Computed maximum zone-centre phonon frequency without LO shift, elastic constant C11, Young's modulus and formation energy of crystals of space group P312

For 7 crystals of space group P312, the maximum zone-centre phonon frequency without LO shift, elastic constant C11, Young's modulus and formation energy given below were calculated with PET-OMAD-S using UPET 0.3.1.

```
crystal    max. phonon at Γ, no LO shift (cm⁻¹)  C11 (GPa)  Young's modulus (GPa)  formation energy (eV/atom)
ZrHfMo4N6                                   583     462.53                  449.9                      -0.925
Ta6CN2                                      690     425.92                  342.7                      -0.959
V6PN2                                       654     327.21                  257.4                      -0.813
Al10WMo                                     393     245.64                  233.0                      -0.185
TaAl7Rh3W                                   379     253.37                  176.1                      -0.382
NbAl7Rh3W                                   378     239.48                  166.3                      -0.397
TiAl7Rh3W                                   375     227.28                  158.6                      -0.427
```

Crystals with a higher Young's modulus mostly have a higher elastic constant C11 as well. For Al10WMo and TaAl7Rh3W, the Young's modulus is 233.0 GPa and 176.1 GPa, and the elastic constant C11 is 245.64 GPa and 253.37 GPa. Here the crystal with the higher Young's modulus has the lower elastic constant C11, against the tendency. Among these crystals, TiAl7Rh3W has the lowest elastic constant C11, 227.28 GPa, while that of ZrHfMo4N6 is highest, 462.53 GPa. The 4 crystals that contain tungsten have a mean elastic constant C11 of 241.44 GPa, the others one of 405.22 GPa.